Table: elastic constant C33 and lattice parameter a of crystals of space group I4mm that contain carbon

For 10 crystals of space group I4mm that contain carbon, we calculated the elastic constant C33 and lattice parameter a with PET-OMAD-S, using UPET 0.3.1. The results are collected in the following table.

| crystal | C33 (GPa) | a (Å) |
|---|---|---|
| MoSiC | 267.9 | 2.897 |
| Ti2NbCN2 | 516.6 | 3.030 |
| TaNbVC3 | 525.4 | 3.079 |
| TaNbWC3 | 589.4 | 3.119 |
| HfTaWC3 | 630.6 | 3.156 |
| HfTiNbC3 | 561.7 | 3.159 |
| Zr2VCN2 | 513.5 | 3.167 |
| Hf2NbCN2 | 549.8 | 3.175 |
| HfTaNbC3 | 599.4 | 3.181 |
| Zr2NbCN2 | 515.1 | 3.202 |

Looking at the elastic constant C33 column, the values range from 267.9 GPa for MoSiC up to 630.6 GPa for HfTaWC3. The elastic constant C33 does not follow the lattice parameter a in any clear way in this set. Going down the group in the series Ti2NbCN2 516.6 GPa, Zr2NbCN2 515.1 GPa, Hf2NbCN2 549.8 GPa, the elastic constant C33 does not change in one direction only.